The table below lists the maximum zone-centre phonon frequency without LO shift, Young's modulus and longitudinal speed of sound of 14 crystals that contain oxygen, all calculated with SevenNet-0 in SevenNet.

| crystal | structure | max. phonon at Γ, no LO shift (cm⁻¹) | Young's modulus (GPa) | longitudinal speed of sound (km/s) |
|---|---|---|---|---|
| LaCe2O3 | P-3m1 | 349.82 | 143 | 5.08 |
| InCu3O2 | Pmma | 647.78 | 37 | 3.83 |
| Bi2SeO6 | Ccce | 796.30 | 79 | 4.28 |
| Hf2TiO6 | Immm | 658.02 | 222 | 6.21 |
| ZrZnO3 | R-3 | 624.54 | 81 | 5.83 |
| SnPbSO2 | P4/mmm | 541.47 | 129 | 4.66 |
| ScZnGaO4 | Imma | 629.25 | 160 | 6.79 |
| MgCd2NiO4 | P3m1 | 501.50 | 58 | 4.77 |
| Ga2SiO5 | Pnma | 1086.68 | 156 | 6.91 |
| ZrNbO4 | Pmmm | 626.68 | 160 | 7.20 |
| Ba3Ru2O7 | I4/mmm | 506.37 | 103 | 4.73 |
| Mg5CuO6 | C2/m | 595.16 | 221 | 8.21 |
| KLaZr2O6 | P4/mmm | 742.60 | 201 | 7.12 |
| AlGa2Cu3O6 | C2/m | 679.21 | 144 | 6.33 |

As a rule, crystals with a higher longitudinal speed of sound also have a higher Young's modulus, though there are exceptions. Compared with Hf2TiO6, ZrNbO4 has the higher longitudinal speed of sound (7.20 km/s against 6.21 km/s), yet its Young's modulus of 160 GPa is lower than the 222 GPa of Hf2TiO6.

The longitudinal speed of sound of Hf2TiO6 is 6.21 km/s, very close to the 6.33 km/s of AlGa2Cu3O6. Their Young's modulus, on the other hand, is quite different, at 222 GPa and 144 GPa. Of the crystals in the table, Hf2TiO6 has the highest Young's modulus, at 222 GPa, and InCu3O2 has the lowest, at 37 GPa. Whether every one of these crystals can be made is not something these calculations reveal, and some exist only on paper.